Computed defect formation energy, maximum shift of a host atom and outward shift of the neighbours for a set of zinc vacancies

The following table lists 10 zinc vacancies together with their defect formation energy, maximum shift of a host atom and outward shift of the neighbours, values that were obtained from PET-OMat-S calculations carried out in UPET.

| crystal | crystal structure | defect | defect formation energy (eV) | max. shift of a host atom (Å) | mean outward shift of neighbours (Å) |
|---|---|---|---|---|---|
| Zn2Pt | antifluorite | Zn vacancy, cell of 23 atoms | 1.7 | 0.026 | 0.000 |
| Mg2ZnO3 | P-3m1 | Zn vacancy, cell of 23 atoms | 5.0 | 0.095 | 0.088 |
| LaZn2 | cubic Laves | Zn vacancy, cell of 23 atoms | 1.3 | 0.095 | 0.065 |
| MgZn2S3 | R3m | Zn vacancy (site 2 of 4), cell of 35 atoms | 4.0 | 0.113 | 0.057 |
| MgZn2Te3 | P-4m2 | Zn vacancy (site 2 of 2), cell of 23 atoms | 2.3 | 0.122 | −0.099 |
| ZnHg2S3 | P3m1 | Zn vacancy, cell of 23 atoms | 3.4 | 0.150 | 0.036 |
| Zn5CdSeS5 | P3m1 | Zn vacancy (site 1 of 5), cell of 35 atoms | 3.6 | 0.189 | −0.030 |
| MgZnO2 | P3m1 | Zn vacancy, cell of 35 atoms | 5.6 | 0.268 | 0.209 |
| TiZn2O4 | P4_322 | Zn vacancy (6-fold site), cell of 27 atoms | 4.6 | 0.272 | 0.144 |
| ZnSiO3 | R32 | Zn vacancy, cell of 39 atoms | 4.2 | 0.372 | 0.067 |

- In most cases, a crystal whose defect formation energy is higher than that of another also has the larger outward shift of the neighbours of the two, though some pairs depart from this pattern.
- An exception can be seen in the Zn vacancy in Zn5CdSeS5 compared with the Zn vacancy in LaZn2, since the Zn vacancy in Zn5CdSeS5 has a higher defect formation energy (3.6 eV as opposed to 1.3 eV) but a smaller outward shift of the neighbours (−0.030 Å as opposed to 0.065 Å).
- Within this set, the Zn vacancy in MgZnO2 has the highest defect formation energy, at 5.6 eV, whereas the Zn vacancy in LaZn2 has the lowest defect formation energy, at 1.3 eV.